Calculated maximum zone-centre phonon frequency without LO shift, mean nearest-neighbour distance, minimum optical phonon frequency and density of crystals that contain lead

The maximum zone-centre phonon frequency without LO shift, mean nearest-neighbour distance, minimum optical phonon frequency and density given below for 6 crystals that contain lead were obtained from PW91 calculations performed with SIESTA.

| crystal | max. phonon at Γ, no LO shift (cm⁻¹) | mean nearest-neighbour distance (Å) | min. optical phonon at Γ (cm⁻¹) | density (g/cm³) |
|---|---|---|---|---|
| Mg2Pb (antifluorite) | 179.1 | 2.999 | 157.84 | 5.11 |
| Ba2SnPbO6 (P4/mmm) | 613.0 | 2.295 | 59.39 | 7.29 |
| BaZr2PbO6 (Pmm2) | 702.7 | 2.205 | 49.56 | 6.88 |
| PdPbS2 (Imma) | 343.8 | 2.493 | 23.98 | 6.81 |
| PbO2 (rutile) | 569.5 | 2.235 | -93.60 | 8.64 |
| SrTi2PbO6 (Fm-3m) | 804.7 | 2.138 | -122.09 | 6.56 |

Across the table, the minimum optical phonon frequency is highest for Mg2Pb (157.84 cm⁻¹) and lowest for SrTi2PbO6 (-122.09 cm⁻¹). There is a broad tendency for the mean nearest-neighbour distance to increase with the minimum optical phonon frequency: entries with a higher minimum optical phonon frequency mostly show a larger mean nearest-neighbour distance. Ba2SnPbO6 and PdPbS2 provide a counterexample. The minimum optical phonon frequency of Ba2SnPbO6 is higher (59.39 cm⁻¹ against 23.98 cm⁻¹), but the mean nearest-neighbour distance of Ba2SnPbO6 is smaller (2.295 Å against 2.493 Å). Any negative phonon frequency in the table should be read as an imaginary one, indicating that the structure is not stable as given.